We calculate the shear modulus, band gap and bulk modulus of 7 crystals that contain selenium with PBEsol in VASP, and the table below gives the results.

| crystal | shear modulus (GPa) | band gap (eV) | bulk modulus (GPa) |
|---|---|---|---|
| Fe2TeSe (P-6m2) | 41.24 | 0.00 | 87.9 |
| CaSn3SeS3 (P4/mmm) | 31.09 | 0.00 | 59.9 |
| PdSe (rock salt) | 24.72 | 0.00 | 130.9 |
| Cd4Te2SeS (Pmm2) | 14.69 | 0.41 | 48.1 |
| Zn4Te3Se (P-43m) | 24.63 | 1.02 | 53.2 |
| Zn2TeSe (Pmc2_1) | 25.40 | 1.03 | 56.8 |
| Ba2TeSe (P4/mmm) | 19.98 | 1.57 | 35.5 |

We see band gap and bulk modulus move in opposite directions in most rows: a crystal with a larger band gap usually has a lower bulk modulus. Zn2TeSe and Cd4Te2SeS go against this tendency. The band gap of Zn2TeSe is larger (1.03 eV against 0.41 eV), yet its bulk modulus is higher (56.8 GPa against 48.1 GPa).